Listed are 7 crystals of space group P6_3/mmc with their band gaps, as calculated with LDA in GPAW 26.7.0. The underlying structures come from a prior relaxation with HSE06. Unlike the other columns, the mean atomic mass comes from the formula alone.

\begin{tabular}{lrr}
\hline
crystal & band gap (eV) & mean atomic mass (u) \\
\hline
Si & 0.315 & 28.09 \\
YAgO2 & 2.479 & 57.19 \\
YCuO2 & 2.659 & 46.11 \\
GaAgO2 & 0.669 & 52.40 \\
AlAgO2 & 1.527 & 41.71 \\
MgWN2 & 1.035 & 59.04 \\
CaS & 2.571 & 36.07 \\
\hline
\end{tabular}

No clear link between the band gap and the mean atomic mass appears here. The largest band gap is found for YCuO2 and the smallest band gap for Si, at 2.659 eV and 0.315 eV.